# How crystals that contain copper compare in band gap on the k-point mesh and net spin moment per atom

Using r2SCAN as implemented in VASP 6.6.1, we computed the band gap on the k-point mesh and net spin moment per atom of 10 crystals that contain copper, and the table shows them side by side. The structures themselves come from an earlier relaxation with PBE+U. Gaps under 0.1 eV are given as zero. Unlike the other columns, the mean atomic mass comes straight from the formula rather than from the calculations.

| crystal | structure | mean atomic mass (u) | gap on the k-point mesh (eV) | net moment per atom (μB) |
|---|---|---|---|---|
| Li3Ni4CuO8 | C2/m | 27.9 | 0.00 | 0.50 |
| CaVCu2F8 | I-4 | 30.8 | 0.00 | 0.08 |
| CrCuF4 | I4_1md | 31.9 | 0.10 | 0.50 |
| CaMn4Cu3O12 | Im-3 | 32.1 | 0.00 | 0.75 |
| Cr3Co4CuO12 | Im-3 | 32.4 | 0.00 | 0.35 |
| VCoCuO4 | Cmcm | 33.9 | 0.87 | 0.00 |
| MnCuSe2O6 | P2_1/c | 37.2 | 0.28 | 0.40 |
| CrCu5F8 | R-3m | 37.3 | 0.60 | 0.21 |
| V3Cu4SbO8 | C2/m | 41.0 | 0.51 | 0.12 |
| Ba2MnCuF9 | P2_1 | 43.4 | 0.92 | 0.23 |

As a rule, though not without exceptions, the mean atomic mass is higher where the band gap on the k-point mesh is larger. The rule does not hold for every pair. CrCuF4 has a larger band gap on the k-point mesh than Cr3Co4CuO12 (0.10 eV against 0.00 eV), yet a lower mean atomic mass (31.9 u against 32.4 u). The same holds for VCoCuO4 compared with V3Cu4SbO8. Although VCoCuO4 has a larger band gap on the k-point mesh (0.87 eV versus 0.51 eV), its mean atomic mass of 33.9 u is lower than the value of 41.0 u for V3Cu4SbO8.